**Calculated formation energy, density and volume per atom of crystals of space group P3m1 that contain nitrogen**

Below are the formation energy, density and volume per atom of 11 crystals of space group P3m1 that contain nitrogen. All values come from MACE-MPA-0 calculations run in MACE 0.3.16.

```
crystal    formation energy (eV/atom)  density (g/cm³)  volume per atom (Å³)
Nb2WCN2                         −0.58            10.56                 10.74
ZrHfTiN3                        −1.76             8.88                 11.21
TiAlN2                          −1.40             3.79                 11.27
HfTa3C2N2                       −0.76            14.10                 11.39
YGaBN3                          −0.38             4.94                 11.84
Al3In5N8                        −0.43             5.70                 13.97
Ga3PN2                          −0.27             5.18                 14.32
Ga6AsP2N3                       −0.21             5.01                 16.50
MgGePN                          −0.46             3.52                 16.75
MgGeAsN                         −0.40             4.24                 18.21
MgGeSbN                         −0.22             4.56                 21.20
```

Of all the crystals listed, Ga6AsP2N3 has the highest formation energy at −0.21 eV/atom, while ZrHfTiN3 has the lowest at −1.76 eV/atom. On the whole, the volume per atom goes up with the formation energy: where the formation energy is higher, the volume per atom is mostly larger too.

One exception is YGaBN3 compared with MgGePN: YGaBN3 has the higher formation energy of the two (−0.38 eV/atom against −0.46 eV/atom), yet its volume per atom is smaller (11.84 Å³ against 16.75 Å³). On average, the formation energy is −0.29 eV/atom for the 3 crystals that contain gallium and −0.75 eV/atom for all others. For the series MgGePN −0.46 eV/atom, MgGeAsN −0.40 eV/atom, MgGeSbN −0.22 eV/atom, replacing the element with the next one down the group raises the formation energy every time.